The table lists the density, volume per atom and formation energy of 9 crystals that contain germanium, which I calculated with MACE-MPA-0 in MACE.

```
crystal              density (g/cm³)  volume per atom (Å³)  formation energy (eV/atom)
Mo5Ge6Pb (P3m1)                 8.03                  19.3                        0.32
Cr3GeN (R-3m)                   7.38                  10.9                       -0.25
Ni3Si4Ge (R3)                   5.81                  12.9                       -0.03
Pd2Ru3Si3Ge2 (Cmmm)             9.05                  13.7                       -0.31
VGe2 (P6_422)                   7.42                  14.6                       -0.16
HfNiGe2 (Pmn2_1)                9.78                  16.2                       -0.37
Ta3Si4Ge2 (Fmm2)                9.74                  15.2                       -0.32
Si5GeN8 (Pm)                    3.54                  10.9                       -0.98
SiGe4SnN8 (Pm)                  5.00                  13.0                       -0.19
```

At the top of the range in density is HfNiGe2 with 9.78 g/cm³, at the bottom Si5GeN8 with 3.54 g/cm³. As a tendency, I see a higher density in the crystals whose volume per atom is larger.

This does not hold for Mo5Ge6Pb and Ta3Si4Ge2. With 19.3 Å³ against 15.2 Å³, Mo5Ge6Pb has the larger volume per atom, yet its density is lower: 8.03 g/cm³ against 9.74 g/cm³. Density is the mean atomic mass divided by the volume per atom. With the mass in u and the volume in Å³, multiplying by 1.6605 gives g/cm³. The 3 crystals that contain nitrogen have a mean density of 5.31 g/cm³, the others one of 8.30 g/cm³.